Worked example: substitution energy, density of states near the Fermi level and maximum atomic spin moment of copper-doped crystals

Using r2SCAN as implemented in VASP, the substitution energy, density of states near the Fermi level and maximum atomic spin moment were calculated for 8 copper-doped crystals. The results are shown below.

```
crystal,crystal structure,defect,substitution energy (eV),DOS within 0.4 eV of the Fermi level (states/eV per atom),max. spin moment of an atom (μB)
BeCo,CsCl type,"Cu-doped, cell of 32 atoms",1.7,0.82,0.792
CoSi,CsCl type,"Cu-doped, cell of 32 atoms",1.9,0.48,0.955
AlFe3,Fm-3m,"Cu-doped, cell of 32 atoms",0.6,0.75,2.640
MnGaCo2,Heusler,"Cu-doped, cell of 32 atoms",0.8,0.69,3.194
FeNiPt2,P4/mmm,"Cu-doped, cell of 32 atoms",0.3,0.61,3.429
Fe3O4,Fd-3m,"Cu-doped, cell of 28 atoms",1.7,0.34,3.922
MgMn,CsCl type,"Cu-doped, cell of 32 atoms",0.0,0.39,4.115
MnPd,CsCl type,"Cu-doped, cell of 32 atoms",0.5,0.45,4.179
```

The maximum atomic spin moment ranges from 0.792 μB for Cu-doped BeCo up to 4.179 μB for Cu-doped MnPd. If we order the crystals by maximum atomic spin moment, the density of states near the Fermi level mostly falls along the list.

A case that runs against it is Cu-doped MnGaCo2, whose maximum atomic spin moment of 3.194 μB exceeds the 0.955 μB of Cu-doped CoSi, while its density of states near the Fermi level of 0.69 states/eV per atom is higher than the value for Cu-doped CoSi, 0.48 states/eV per atom. We see the same departure from the trend for Cu-doped MnPd and Cu-doped Fe3O4. Although Cu-doped MnPd has a larger maximum atomic spin moment than Cu-doped Fe3O4 (4.179 μB versus 3.922 μB), its density of states near the Fermi level (0.45 states/eV per atom) is higher than that of Cu-doped Fe3O4 (0.34 states/eV per atom). If we separate the 3 crystals that contain cobalt from the rest, the mean maximum atomic spin moment is 1.647 μB for the first group and 3.657 μB for the second.

These are neutral defects. Their energies are for exchange of atoms with the pure elements.